The following table holds shear modulus, formation energy, elastic constant C11 and elastic constant C12 of 17 crystals that contain tellurium, as computed with PBE+D3 in CP2K.

| crystal | shear modulus (GPa) | formation energy (eV/atom) | C11 (GPa) | C12 (GPa) |
|---|---|---|---|---|
| Al2TeSe2 (R-3m) | 22 | −0.6576 | 116.13 | 35.76 |
| LiIn2AgTe4 (I-4) | 13 | −0.5543 | 44.86 | 29.43 |
| Cd3TeSeS (P3m1) | 12 | −0.5420 | 68.61 | 39.69 |
| Al2TeSe (R3m) | 16 | −0.5308 | 80.64 | 20.72 |
| Cd5Hg2TeS6 (R3m) | 14 | −0.5125 | 77.68 | 44.75 |
| Ga2TeSe (R3m) | 18 | −0.4826 | 76.51 | 21.02 |
| LiSbTe2 (R-3m) | 23 | −0.4739 | 74.86 | 21.20 |
| In2TeSe (R3m) | 13 | −0.4448 | 55.61 | 17.34 |
| CdTe (wurtzite) | 12 | −0.4168 | 55.78 | 33.91 |
| ZnHg2Te3 (I-4m2) | 14 | −0.3063 | 66.54 | 25.12 |
| BiSbTe2Se (R3m) | 17 | −0.2802 | 77.84 | 18.64 |
| Sn2TeSeS2 (P3m1) | 14 | −0.2764 | 79.31 | 37.20 |
| GaAgTe2 (I-42d) | 16 | −0.2695 | 61.55 | 39.03 |
| BiTe (P-3m1) | 24 | −0.2354 | 78.23 | 19.84 |
| Sb2Te2S (R3m) | 23 | −0.1485 | 81.28 | 26.24 |
| Hg3TeSeS (P3m1) | 10 | −0.1221 | 65.23 | 38.20 |
| HgTe (wurtzite) | 11 | −0.0863 | 53.67 | 35.52 |

The elastic constant C11 is highest for Al2TeSe2 (116.13 GPa) and lowest for LiIn2AgTe4 (44.86 GPa). The table shows the shear modulus mostly following the elastic constant C11: higher elastic constant C11, higher shear modulus. Al2TeSe and LiSbTe2 do not fit the tendency. With the higher elastic constant C11 (80.64 GPa against 74.86 GPa), Al2TeSe still has the lower shear modulus (16 GPa against 23 GPa). One more counterexample comes from Hg3TeSeS and LiIn2AgTe4. For elastic constant C11, we get 65.23 GPa for Hg3TeSeS and 44.86 GPa for LiIn2AgTe4. For shear modulus, we get 10 GPa for Hg3TeSeS and 13 GPa for LiIn2AgTe4. So Hg3TeSeS has the higher elastic constant C11 but the lower shear modulus. Al2TeSe matches Sb2Te2S closely in elastic constant C11 (80.64 GPa against 81.28 GPa) but not in shear modulus, where it has 16 GPa against 23 GPa.